I calculated the band gap and elastic constant C11 of 15 crystals of space group I4/m with PBEsol, using VASP, and the values are collected below.

```
crystal,band gap (eV),C11 (GPa)
YSc4N5,0.000,406
Zr5Se4,0.000,120
Ni4Mo,0.000,356
Ni4W,0.000,373
Sr2ScVO6,1.408,277
In2TeS4,1.414,46
YIn4N5,0.576,304
YAl4N5,2.338,451
B2Te5,0.582,61
Cs5Br4Cl,4.364,27
Sc4InN5,0.898,380
Mg4Sc,0.000,65
NbNi4,0.000,316
Ba2HfPbO6,2.249,237
Sc4AlN5,0.163,429
```

YAl4N5 has the highest elastic constant C11 in the table (451 GPa), and Cs5Br4Cl has the lowest elastic constant C11 (27 GPa). Across these crystals, the elastic constant C11 shows no clear dependence on the band gap. Sr2ScVO6 and In2TeS4 have nearly the same band gap (1.408 eV and 1.414 eV) but clearly different elastic constants C11 (277 GPa and 46 GPa).